**Calculated Fermi velocity and density of states near the Fermi level of crystals that contain nickel**

Calculated with LAK in VASP 6.6.1, the Fermi velocity and density of states near the Fermi level of 9 crystals that contain nickel are collected in the table below. Structures used here come from an earlier relaxation with PBEsol. Mean atomic masses in the table follow directly from the formulas and are not results of the calculations.

```
crystal   structure  mean Fermi velocity (×10⁵ m/s)  mean atomic mass (u)  DOS within 0.2 eV of the Fermi level (states/eV per atom)
NiRu3          Pmmm                             4.0                    90                                                      1.135
AlNiCuIr       P4mm                             3.5                    85                                                      0.606
NiTe      NiAs type                             5.1                    93                                                      0.569
NiRhRu2        Pmmm                             3.5                    91                                                      1.280
ZnNiAu2      P4/mmm                             5.9                   130                                                      0.272
CoNiPtRu       Pmmm                             5.7                   103                                                      0.355
FeNi2        I4/mmm                             5.1                    58                                                      0.570
NiAg2Sn       F-43m                             8.9                    98                                                      0.378
Al2NiRu      P4/mmm                             5.5                    53                                                      0.331
```

Where the density of states near the Fermi level is higher, the Fermi velocity is usually lower. An exception is NiAg2Sn against Al2NiRu: NiAg2Sn has the higher density of states near the Fermi level of the two (0.378 states/eV per atom against 0.331 states/eV per atom), yet its Fermi velocity of 8.9 ×10⁵ m/s is higher than that of Al2NiRu (5.5 ×10⁵ m/s).